# The effective hole mass, effective electron mass and mean nearest-neighbour distance of selected crystals that contain bismuth, as calculated

What follows is a table of effective hole mass, effective electron mass and mean nearest-neighbour distance for 10 crystals that contain bismuth, computed with VASP at the rev-vdW-DF2 level.

```
crystal             hole mass (mₑ)  electron mass (mₑ)  mean nearest-neighbour distance (Å)
GeBi2Sb2I2 (R-3m)            0.062                0.09                               3.1052
SnBi2Te4 (R-3m)              0.086                0.11                               3.1244
PbBi2Se4 (R-3m)              0.178                0.13                               2.9595
Bi6Te3Se4S2 (C2/m)           0.244                0.13                               2.8963
GeBiSbSe4 (R3m)              0.289                0.17                               2.8120
GeBi3SbS7 (P3m1)             0.417                0.23                               2.7486
BiSbS2I2 (Pmn2_1)            0.596                0.33                               2.7835
Sc2BiBrO4 (P4/mmm)           1.286                0.87                               2.1857
Sc2BiIO4 (P4/mmm)            0.886                0.87                               2.2155
Ge3Bi2O9 (P6_3/m)            1.540                0.94                               1.8181
```

As a rule, though not without exceptions, the crystals whose mean nearest-neighbour distance is larger are those whose effective hole mass is smaller. An example that runs the other way is SnBi2Te4, whose mean nearest-neighbour distance of 3.1244 Å is larger than the 3.1052 Å of GeBi2Sb2I2, while its effective hole mass, 0.086 mₑ, is larger than the 0.062 mₑ found for GeBi2Sb2I2.